This table gathers calculated values of density and volume per atom for 18 crystals of space group Pm that contain sulfur. The calculations used PBEsol and were run in VASP. We list the mean atomic mass for reference. It follows from the formula.

\begin{tabular}{lrrr}
\hline
crystal & density (g/cm³) & mean atomic mass (u) & volume per atom (Å³) \\
\hline
LiAuH2S2 & 4.84 & 45 & 15.4 \\
NaAuH2S2 & 4.75 & 48 & 16.7 \\
KAuH2S2 & 4.38 & 50 & 19.1 \\
Lu2CuAgS4 & 6.73 & 81 & 20.0 \\
MgZn3S4 & 3.61 & 44 & 20.1 \\
Zn3CdS4 & 4.41 & 55 & 20.6 \\
BaPbC2S2N2Cl2 & 4.13 & 53 & 21.4 \\
K2Y2S3O & 3.28 & 46 & 23.3 \\
Mg8Cd2TeSeS8 & 3.02 & 44 & 24.3 \\
Mg4Ga2Ag2Se7S & 4.34 & 65 & 24.8 \\
MgHg3SeS3 & 6.50 & 100 & 25.6 \\
Sn6Te2Se3S & 6.25 & 103 & 27.4 \\
Mg3Zn3Hg4Te6S4 & 5.76 & 98 & 28.3 \\
Cd4TeSe2S & 5.55 & 96 & 28.7 \\
Hg4TeSe2S & 7.89 & 140 & 29.4 \\
HgPb3SeS3 & 6.77 & 125 & 30.6 \\
Hg4Te2SeS & 7.90 & 146 & 30.7 \\
Cd3HgTe3S & 6.21 & 119 & 31.8 \\
\hline
\end{tabular}

Crystals with a larger volume per atom tend to have a higher mean atomic mass as well. Mg8Cd2TeSeS8 and Lu2CuAgS4 go against this trend: Mg8Cd2TeSeS8 has the larger volume per atom of the two (24.3 Å³ against 20.0 Å³), yet its mean atomic mass is lower (44 u against 81 u). The volume per atom is largest for Cd3HgTe3S (31.8 Å³) and smallest for LiAuH2S2 (15.4 Å³). In the series LiAuH2S2 15.4 Å³, NaAuH2S2 16.7 Å³, KAuH2S2 19.1 Å³, only one element changes, moving down its group, and the volume per atom increases every time.